The table below covers 10 crystals that contain gold. For each one it gives the minimum optical phonon frequency, elastic constant C11 and Young's modulus as I computed them with PET-OMAD-S in UPET.

<table>
<tr><th>crystal</th><th>min. optical phonon at Γ (cm⁻¹)</th><th>C11 (GPa)</th><th>Young's modulus (GPa)</th></tr>
<tr><td>AuPt7 (Fm-3m)</td><td>87</td><td>280.0</td><td>116.64</td></tr>
<tr><td>HfAu (P4/nmm)</td><td>95</td><td>195.2</td><td>169.50</td></tr>
<tr><td>Cu3Au (Cu3Au type)</td><td>116</td><td>191.4</td><td>131.26</td></tr>
<tr><td>HfZnAu2 (Heusler)</td><td>85</td><td>162.1</td><td>66.78</td></tr>
<tr><td>CdAu3 (Cu3Au type)</td><td>71</td><td>152.0</td><td>53.77</td></tr>
<tr><td>InCu2Au (P-3m1)</td><td>59</td><td>129.8</td><td>67.59</td></tr>
<tr><td>YInAu2 (Heusler)</td><td>69</td><td>120.5</td><td>70.62</td></tr>
<tr><td>RbAuTe (P6_3/mmc)</td><td>29</td><td>84.3</td><td>40.53</td></tr>
<tr><td>Li3Au (Fm-3m)</td><td>176</td><td>40.5</td><td>32.80</td></tr>
<tr><td>RbAu3Se2 (P-3m1)</td><td>36</td><td>30.0</td><td>16.57</td></tr>
</table>

The Young's modulus ranges from 16.57 GPa for RbAu3Se2 up to 169.50 GPa for HfAu. I see a tendency for a higher Young's modulus to come with a higher elastic constant C11, with a few entries that don't follow it. I'd point to YInAu2 and HfZnAu2 as one exception. The Young's modulus is 70.62 GPa for YInAu2 and 66.78 GPa for HfZnAu2, while the elastic constant C11 is 120.5 GPa for YInAu2 and 162.1 GPa for HfZnAu2, so the elastic constant C11 of YInAu2 is lower despite its higher Young's modulus.